Minimum optical phonon frequency, maximum zone-centre phonon frequency without LO shift and density of crystals of space group R3m

The following table contains calculated minimum optical phonon frequency, maximum zone-centre phonon frequency without LO shift and density for 13 crystals of space group R3m. All calculations used SevenNet-l3i5 and were run in SevenNet.

\begin{tabular}{lrrr}
\hline
crystal & min. optical phonon at Γ (cm⁻¹) & max. phonon at Γ, no LO shift (cm⁻¹) & density (g/cm³) \\
\hline
AlIn4Sb5 & 21.3 & 255.5 & 5.2 \\
AlInBi2 & 25.4 & 173.8 & 6.3 \\
Hg2TeSe & 19.9 & 149.9 & 7.4 \\
Mg2CoGeO4 & -83.0 & 609.9 & 4.8 \\
Ta5AlSiC3 & 47.1 & 587.8 & 12.1 \\
NbMoCN & -119.0 & 644.9 & 8.2 \\
MgZnTe2 & 39.3 & 242.2 & 4.5 \\
Ga5As2P3 & 45.3 & 341.0 & 4.5 \\
MgHfZn3O6 & 56.4 & 613.4 & 6.1 \\
Ti3TaCo8 & 52.7 & 336.9 & 8.9 \\
InCdSbSe & 32.0 & 188.3 & 5.3 \\
ZrSnPb2O6 & -94.1 & 733.8 & 8.1 \\
MgScGaO4 & 116.2 & 629.1 & 4.2 \\
\hline
\end{tabular}

The values of density span the interval between 4.2 g/cm³, for MgScGaO4, and 12.1 g/cm³, for Ta5AlSiC3. The data do not reveal any clear connection between the density and the minimum optical phonon frequency. The 4 crystals that contain magnesium have a mean density of 4.9 g/cm³, compared with 7.3 g/cm³ for the remainder.

In the phonon frequencies tabulated below, a negative entry stands for an imaginary frequency. Such a mode means that the structure is unstable in this form.